# Calculated Debye temperature and density of states near the Fermi level for crystals that contain niobium

This table collects calculated values for 8 crystals that contain niobium. The properties shown are Debye temperature and density of states near the Fermi level, and every value comes from r2SCAN calculations in the unnamed plane-wave code.

```
crystal	elastic Debye temperature (K)	DOS within 0.2 eV of the Fermi level (states/eV per atom)
Ta3NbC4 (I4/mmm)	629	0.3
Nb3Sb (Pm-3n)	388	0.5
Zr2TiNbN4 (P4/mmm)	713	0.4
Nb2VNi (Ama2)	436	1.3
Ta2NbC3 (I4/mmm)	650	0.3
TaNb6 (I4/mmm)	230	1.5
TaNbV2C4 (P4/mmm)	761	0.5
NbMo (P2_1/m)	365	0.6
```

The Debye temperature spans a range from 230 K for TaNb6 up to 761 K for TaNbV2C4. These are the lowest and highest values in the table. There is a tendency in the table: where the density of states near the Fermi level is higher, the Debye temperature is usually lower. It is a tendency, not a strict law, so some crystals may not follow it. One exception is given by TaNbV2C4 and Ta3NbC4, with values of density of states near the Fermi level of 0.5 states/eV per atom and 0.3 states/eV per atom and values of Debye temperature of 761 K and 629 K. Here the crystal with the higher density of states near the Fermi level, TaNbV2C4, has the higher Debye temperature.